# Calculated electron affinity, mean nearest-neighbour distance, surface energy and ionisation energy of films with (010) faces

We calculate the electron affinity, mean nearest-neighbour distance, surface energy and ionisation energy of 19 films with (010) faces with PBE in GPAW 26.7.0, and the following table reports the results.

```
crystal,crystal structure,film,electron affinity (eV),mean nearest-neighbour distance (Å),surface energy (J/m²),ionisation energy (eV)
Al4SbAsP2(010),Cm,6.1 Å,5.0,2.41,0.717,5.3
Cu2SnS3(010),Cc,5.8 Å,4.8,2.31,0.383,4.9
Ga2InAs3(010),Imm2,6.2 Å,4.7,2.52,0.561,5.0
AgBiS(010),Pnma,4.4 Å,4.6,2.46,0.204,5.1
Ge2BiSbTe5(010),Cm,9.3 Å,4.5,2.82,0.170,4.6
SiGe2C3(010),Cm,9.6 Å,4.5,1.74,1.073,4.6
TiO2(010),Pnma,9.4 Å,4.4,1.83,0.482,7.3
In3SbAsP(010),Cm,6.6 Å,4.4,2.64,0.466,4.9
SnS(010),Pnma,6.0 Å,4.3,2.51,0.382,5.1
BaAg2SnSe4(010),I222,7.7 Å,4.1,2.64,0.142,5.6
CuAsS(010),Pnma,5.7 Å,4.0,2.22,0.376,4.9
Al3Ga3Bi2SbAs3(010),Cm,19.2 Å,4.0,2.55,0.381,4.3
Al2In2BP5(010),Cm,3.8 Å,3.8,2.19,0.486,5.7
GeSnN2(010),Ima2,11.7 Å,3.8,1.95,0.999,4.4
GeSnS2(010),Cm,4.0 Å,3.6,2.50,0.085,4.9
KYC4(010),C2/m,5.8 Å,3.1,1.74,0.678,5.5
CsGeBr2Cl(010),Cm,4.0 Å,2.5,2.69,0.079,5.9
BaCl2(010),Pnma,4.7 Å,2.1,3.06,0.121,7.9
Sr2HfO4(010),Pbam,15.5 Å,1.4,2.20,1.096,4.3
```

Among these crystals, Sr2HfO4(010) has the highest surface energy, 1.096 J/m², and CsGeBr2Cl(010) the lowest, 0.079 J/m². Crystals with a higher surface energy mostly have a smaller mean nearest-neighbour distance. Ga2InAs3(010) and CuAsS(010) depart from the trend. With a surface energy of 0.561 J/m², Ga2InAs3(010) exceeds CuAsS(010) (0.376 J/m²), yet the mean nearest-neighbour distance of Ga2InAs3(010), 2.52 Å, is larger than that of CuAsS(010), 2.22 Å. In3SbAsP(010) and AgBiS(010) form a further exception. In3SbAsP(010) has the higher surface energy (0.466 J/m² against 0.204 J/m²), but its mean nearest-neighbour distance of 2.64 Å is larger than the 2.46 Å of AgBiS(010).